# Films that contain tellurium: electron affinity, ionisation energy, minimum direct gap and surface energy

For 14 films that contain tellurium, the table gives the electron affinity, ionisation energy, minimum direct gap and surface energy as calculated with LDA in GPAW 26.7.0.

```
crystal	crystal structure	film	electron affinity (eV)	ionisation energy (eV)	minimum direct gap (eV)	surface energy (J/m²)
PbTe(110)	rock salt	18.1 Å	4.33	4.87	0.6	0.44
Zn2CdTe3(11-20)	P3m1	4.3 Å	3.38	5.54	2.2	0.33
Pb2TeSe(11-20)	R-3m	8.8 Å	4.13	4.92	0.8	0.42
ZnCd2Te2S(010)	Imm2	4.3 Å	3.97	5.16	1.2	0.36
CsSc3Au2Te6(110)	C2/m	4.0 Å	4.40	5.16	0.8	0.49
AlAgTe2(110)	I-42d	13.2 Å	4.13	5.52	1.6	0.42
CdHgTeS(11-20)	P3m1	8.7 Å	4.58	5.63	1.1	0.24
GaAuTe2(11-20)	P3m1	4.4 Å	4.14	5.54	1.8	0.22
Hg2TeSe(11-20)	P3m1	4.4 Å	3.98	5.44	1.5	0.20
ScIn3Te4(100)	I-42m	12.4 Å	4.81	5.21	0.5	0.25
BiSb3Te4S2(010)	Cm	8.3 Å	4.30	5.13	0.9	0.40
CdHgTeSe(11-20)	P3m1	4.4 Å	3.93	5.66	1.7	0.25
TlBiTeSe(11-20)	R3m	8.7 Å	4.05	4.78	0.9	0.43
CdTe(110)	zinc blende	6.8 Å	3.96	5.40	1.4	0.38
```

The ionisation energy and the minimum direct gap follow a common tendency, with a higher ionisation energy generally going with a larger minimum direct gap. ScIn3Te4(100) departs from this trend: its ionisation energy is higher than that of TlBiTeSe(11-20) (5.21 eV against 4.78 eV), yet its minimum direct gap is smaller (0.5 eV against 0.9 eV).